Listed here are the substitution energy and gap between filled and empty levels of 6 point defects in crystals that contain chlorine, as obtained from r2SCAN+D3(BJ) calculations run in VASP.

| crystal | crystal structure | defect | substitution energy (eV) | gap between filled and empty levels (eV) |
|---|---|---|---|---|
| ZrCl4 | P2/c | Br-doped, cell of 30 atoms | 0.4 | 3.66 |
| CaCl2 | R-3m | Br-doped, cell of 48 atoms | 0.4 | 5.68 |
| CdCl2 | P-4m2 | In-doped, cell of 24 atoms | 1.1 | 0.24 |
| BeCl2 | Ibam | O-doped, cell of 30 atoms | 1.1 | 1.23 |
| Bi2BrClO2 | P4mm | Cd-doped, cell of 24 atoms | 1.9 | 0.00 |
| MgZnCl4 | P-4m2 | Au-doped, cell of 24 atoms | 6.0 | 0.38 |

Crystals with a higher substitution energy mostly have a smaller gap between filled and empty levels. The tendency does not hold for Au-doped MgZnCl4 and In-doped CdCl2. With 6.0 eV against 1.1 eV, Au-doped MgZnCl4 has the higher substitution energy, but with 0.38 eV against 0.24 eV, its gap between filled and empty levels is larger. The defects are neutral, and their energies are for atoms exchanged with the pure elements.